### Comparison of band gap and ionisation energy across films that contain selenium

For 12 films that contain selenium, the band gap and ionisation energy were calculated with AM05, using SIESTA 5.4.2, and the results are collected in the following table. The calculations were performed on structures previously relaxed with PBEsol.

```
crystal             crystal structure                     film  band gap (eV)  ionisation energy (eV)
SnSe(110)                           –   8 Å, Se at the surface            0.7                     4.5
Ge2SnSe3(11-20)                  P3m1                    4.0 Å            1.1                     4.7
Cd2Hg2Te3Se(11-20)               P3m1                    6.8 Å            1.6                     5.4
SnPb2TeSe2(010)                  Imm2                   12.4 Å            0.8                     4.2
ZrGeSeO3(001)                       –  10 Å, Se at the surface            0.3                     4.7
Zn2CdSeS2(100)                   Imm2                    7.9 Å            2.2                     5.9
Cd3Te2Se(100)                   I-4m2                    6.8 Å            1.6                     5.2
Ge3TeSeS(11-20)                  P3m1                    9.9 Å            0.6                     4.7
YInTeSe(11-20)                    R3m                    8.4 Å            0.9                     3.9
Ba2Mn2Se2OF2(100)              I4/mmm                    4.2 Å            0.5                     3.8
Sn2SeS(110)                         –    8 Å, S at the surface            0.7                     4.4
ZnCdSe2(11-20)                    R3m                   10.3 Å            1.7                     5.7
```

Of the crystals listed, Zn2CdSeS2(100) has the largest band gap (2.2 eV), while ZrGeSeO3(001) has the smallest band gap (0.3 eV). As a rule, though not without exceptions, the band gap is larger for those crystals whose ionisation energy is higher. An exception to this is found in ZrGeSeO3(001) and YInTeSe(11-20). The ionisation energy of ZrGeSeO3(001) is higher (4.7 eV against 3.9 eV), yet its band gap is smaller, at 0.3 eV compared with 0.9 eV. The 4 crystals that contain cadmium have a mean band gap of 1.8 eV, whereas the mean for the others is 0.7 eV.